The table below lists the longitudinal speed of sound, elastic constant C33 and Young's modulus of 8 crystals of space group R3m, calculated with PBEsol in Quantum ESPRESSO.

| crystal | longitudinal speed of sound (km/s) | C33 (GPa) | Young's modulus (GPa) |
|---|---|---|---|
| GeTe | 3.74 | 57 | 80.2 |
| GeSe | 4.08 | 57 | 84.7 |
| GaInAsP | 4.81 | 134 | 92.7 |
| GeS | 4.81 | 59 | 93.1 |
| GaInP2 | 5.31 | 149 | 101.3 |
| Si3Ge | 7.27 | 183 | 145.5 |
| B2SbAs | 6.63 | 288 | 236.7 |
| ZrSiGe4N8 | 7.96 | 422 | 292.9 |

The Young's modulus and the elastic constant C33 broadly rise together. Crystals with a higher Young's modulus mostly also have a higher elastic constant C33. One departure from the trend: GeS has a higher Young's modulus than GaInAsP (93.1 GPa versus 92.7 GPa), while its elastic constant C33 is lower (59 GPa versus 134 GPa). The Young's modulus falls at every step of the series GeS 93.1 GPa, GeSe 84.7 GPa, GeTe 80.2 GPa, in which one element descends its group. At the upper end of the Young's modulus values is ZrSiGe4N8 with 292.9 GPa. At the lower end is GeTe with 80.2 GPa.